### Calculated band gaps of crystals with the rock-salt structure

For 12 crystals with the rock-salt structure we calculated the band gaps with G0W0@LDA in ABINIT 10.8.3. The values are set out in the following table. All structures were first relaxed at the PBEsol level. The mean atomic mass is derived from the formula, not from the calculations.

\begin{tabular}{lrr}
\hline
crystal & mean atomic mass (u) & band gap (eV) \\
\hline
CaO & 28 & 6.10 \\
NaCl & 29 & 8.08 \\
RbCl & 60 & 7.83 \\
NaF & 21 & 11.10 \\
AgCl & 72 & 2.38 \\
CaTe & 84 & 2.64 \\
TlCl & 120 & 3.79 \\
LiBr & 43 & 7.28 \\
SrS & 60 & 4.04 \\
CaS & 36 & 4.13 \\
KF & 29 & 10.20 \\
YN & 51 & 0.84 \\
\hline
\end{tabular}

The band gap ranges from 0.84 eV for YN to 11.10 eV for NaF. Crystals whose mean atomic mass is higher mostly show a smaller band gap. This does not hold for every pair. RbCl has the higher mean atomic mass (60 u against 36 u for CaS), yet its band gap is larger: 7.83 eV against 4.13 eV. Another exception concerns TlCl and YN. Although TlCl has the higher mean atomic mass of the two, 120 u as opposed to 51 u, its band gap of 3.79 eV is larger than the 0.84 eV found for YN.